The following table covers 8 crystals of four elements. The formation energy, band gap and elastic constant C12 given there were calculated in VASP 6.6.1 with PBEsol.

| crystal | structure | formation energy (eV/atom) | band gap (eV) | C12 (GPa) |
|---|---|---|---|---|
| AlHgSbSe | R3m | −0.24 | 0.0 | 34.2 |
| GaTlCu2S4 | I-42m | −0.43 | 0.0 | 64.6 |
| MgSnSeC | R3m | 0.40 | 0.0 | 45.2 |
| AlGaHgO4 | R3m | −1.73 | 0.5 | 149.2 |
| AlGa3Ag4O8 | R-3m | −1.51 | 0.9 | 90.1 |
| TiNiRuSi2 | I-4m2 | −0.62 | 0.0 | 153.9 |
| Ca6SiGeO2 | P4/mmm | −1.59 | 0.0 | 28.6 |
| SrLiGaP2 | I-4m2 | −0.79 | 0.7 | 13.8 |

As far as this table shows, the elastic constant C12 gives no clear indication of the formation energy. The elastic constant C12 is highest for TiNiRuSi2 and lowest for SrLiGaP2, at 153.9 GPa and 13.8 GPa.